Calculations were carried out with tblite at the GFN1-xTB level for 13 crystals of space group P3m1. The elastic constant C13, elastic constant C12, elastic constant C44 and elastic constant C33 obtained are listed below.

| crystal | C13 (GPa) | C12 (GPa) | C44 (GPa) | C33 (GPa) |
|---|---|---|---|---|
| SiC7 | 153.14 | 143 | 258.63 | 1012 |
| B2AsN | 104.18 | 164 | 116.21 | 602 |
| Si4GeSnC4 | 84.03 | 85 | 60.06 | 335 |
| Ge4PbC3 | 52.91 | 79 | 32.95 | 252 |
| Si2GeSn3 | 49.15 | 52 | 18.02 | 102 |
| Ga2InBAs4 | 45.12 | 58 | 22.80 | 165 |
| Si4Ge3Sn5 | 44.09 | 43 | 18.74 | 120 |
| Al3In3AsP5 | 41.27 | 49 | 20.67 | 132 |
| Ga2InAs3 | 39.37 | 42 | 20.09 | 107 |
| SiGe11 | 39.17 | 51 | 27.67 | 131 |
| Al4Ga2As5N | 38.93 | 57 | 20.44 | 128 |
| Al2GaAs3 | 38.13 | 45 | 25.01 | 114 |
| NbWMo2S8 | 13.00 | 40 | 4.44 | 90 |

Of all entries, SiC7 has the highest elastic constant C33 and NbWMo2S8 the lowest, with 1012 GPa and 90 GPa respectively. The elastic constant C44 and the elastic constant C33 are found to rise together in most cases. Not every pair fits. For SiGe11 the elastic constant C44 is 27.67 GPa and the elastic constant C33 is 131 GPa. For Ga2InBAs4 they are 22.80 GPa and 165 GPa. The elastic constant C33 of SiGe11 is lower, although its elastic constant C44 is higher. The 3 crystals that contain carbon have a mean elastic constant C33 of 533 GPa, while the mean for the others is 169 GPa.